Calculations with PBE in VASP 6.6.1 gave the volume per atom and density shown here. The set covers 12 crystals of three elements. The mean atomic mass was not computed in these runs. It is set by the composition.

```
crystal    structure  volume per atom (Å³)  density (g/cm³)  mean atomic mass (u)
Li4CuF5         R-3m                 8.956              3.5                  18.6
LiNbO2      P6_3/mmc                 9.705              5.6                  33.0
MnFeCo2       P4/mmm                11.656              8.1                  57.2
Ta2Mn2O7       Fd-3m                12.574              7.0                  53.1
Ga3PN2          Imm2                14.381              5.2                  44.7
HfTiSi4         Amm2                15.383              6.1                  56.4
Nb3Al3Ru2       Pmm2                15.791              7.4                  70.2
ZrTaAl2         P3m1                18.577              7.3                  81.5
BaNi2P2       I4/mmm                18.706              5.6                  63.3
ReTeS          F-43m                21.993              8.7                 115.3
GaIn10Pb          C2                27.397              7.2                 118.8
K6AsP          P-6m2                37.438              1.9                  42.6
```

In most cases, where the mean atomic mass is higher, the density is higher. Compare GaIn10Pb and MnFeCo2. GaIn10Pb has the higher mean atomic mass, 118.8 u against 57.2 u. Its density, 7.2 g/cm³, is still lower than the 8.1 g/cm³ of MnFeCo2.

Why GaIn10Pb is less dense than MnFeCo2: its atoms take up more room. The volumes per atom are 27.397 Å³ and 11.656 Å³. This is enough to offset the heavier atoms of GaIn10Pb. The 3 crystals that contain phosphorus have a mean density of 4.2 g/cm³. The rest average 6.8 g/cm³. The density is highest for ReTeS and lowest for K6AsP. The two values are 8.7 g/cm³ and 1.9 g/cm³.